For 6 crystals of space group I-42m that contain sulfur, the lattice parameter a and band gap were calculated with r2SCAN+D3(BJ)-ATM using the unnamed plane-wave code. The results are given below.

```
crystal,a (Å),band gap (eV)
GaTlCu2S4,5.48,0.000
Cu2ZnSnS4,5.38,0.371
ZnAg2SnS4,5.46,0.690
GeSn3S8,5.21,1.354
AlGaCu2S4,5.23,1.363
Ge3SnS8,5.02,1.373
```

The band gap is mostly smaller where the lattice parameter a is larger, though not in every case. The tendency does not hold for ZnAg2SnS4 and Cu2ZnSnS4. The lattice parameter a of ZnAg2SnS4 is larger, 5.46 Å against 5.38 Å, but its band gap, 0.690 eV, is larger than that of Cu2ZnSnS4, 0.371 eV. At 5.48 Å, the lattice parameter a of GaTlCu2S4 is the largest in the set. That of Ge3SnS8, 5.02 Å, is the smallest.